For this report I calculated the formation energy and volume per atom of 10 crystals of space group Pnma, using PET-OMAD-S in UPET, and the results are gathered in the table below.

```
crystal  formation energy (eV/atom)  volume per atom (Å³)
GaPd2                       -0.6713                  14.3
TaIrSi                      -0.8422                  14.5
VAs                         -0.5456                  14.7
Ta2As3                      -0.3803                  17.5
CuAsS                       -0.1881                  18.9
CuSbS2                      -0.2959                  20.0
CuBiS2                      -0.3309                  21.2
HfIn                        -0.0611                  21.9
AuAsS                        0.0655                  22.4
LiHgTe                      -0.4462                  23.2
```

On the whole, crystals with a higher formation energy also have a larger volume per atom, although the pattern is not perfect. One exception concerns CuAsS and LiHgTe. The formation energy is higher for CuAsS (-0.1881 eV/atom) than for LiHgTe (-0.4462 eV/atom), while the volume per atom of CuAsS, at 18.9 Å³, is smaller than that of LiHgTe, at 23.2 Å³. The volume per atom is largest for LiHgTe, at 23.2 Å³, and smallest for GaPd2, at 14.3 Å³.